This table holds calculated outward shift of the neighbours, gap between filled and empty levels and maximum shift of a host atom for 10 tellurium vacancies. The method is PBEsol, and the program is VASP.

| crystal | crystal structure | defect | mean outward shift of neighbours (Å) | gap between filled and empty levels (eV) | max. shift of a host atom (Å) |
|---|---|---|---|---|---|
| NiTe2 | Pa-3 | Te vacancy, cell of 23 atoms | 0.132 | 0.0 | 0.16 |
| HfTe3 | – | Te vacancy (next to 4 Hf), sheet, cell of 31 atoms | 0.169 | 0.0 | 0.21 |
| BiSbTe2Se | – | Te vacancy (next to 2 Bi and 1 Sb), sheet, cell of 19 atoms | -0.094 | 0.5 | 0.23 |
| GeSnTe2 | P4/mmm | Te vacancy (next to 2 Ge and 4 Sn), cell of 31 atoms | -0.154 | 0.0 | 0.27 |
| InBi2SbTe6 | – | Te vacancy (site 4 of 6), sheet, cell of 19 atoms | -0.120 | 0.0 | 0.37 |
| Al7Te10 | R32 | Te vacancy (site 1 of 5), cell of 33 atoms | -0.354 | 0.8 | 0.57 |
| Cd6Te2Se3S | P3m1 | Te vacancy (site 1 of 2), cell of 35 atoms | -0.401 | 0.1 | 0.71 |
| ZnTe | I-4m2 | Te vacancy, +1.5% biaxial strain in the (001) plane, cell of 31 atoms | -0.084 | 1.5 | 0.92 |
| CdHg3Te4 | R3m | Te vacancy (site 3 of 4), cell of 31 atoms | -0.554 | 0.2 | 1.21 |
| Cd2HgTe2Se | P3m1 | Te vacancy (next to 3 Cd and 1 Hg), cell of 23 atoms | -0.317 | 0.3 | 2.23 |

Of all entries, the Te vacancy in HfTe3 has the largest outward shift of the neighbours (0.169 Å) and the Te vacancy in CdHg3Te4 the smallest (-0.554 Å). By and large, the crystals with the larger maximum shift of a host atom are those with the smaller outward shift of the neighbours. Against this tendency, the maximum shift of a host atom of the Te vacancy in ZnTe exceeds that of the Te vacancy in GeSnTe2 (0.92 Å against 0.27 Å), while its outward shift of the neighbours is larger: -0.084 Å against -0.154 Å. Mean outward shift of the neighbours: -0.424 Å for the 3 crystals that contain cadmium, -0.072 Å for the rest.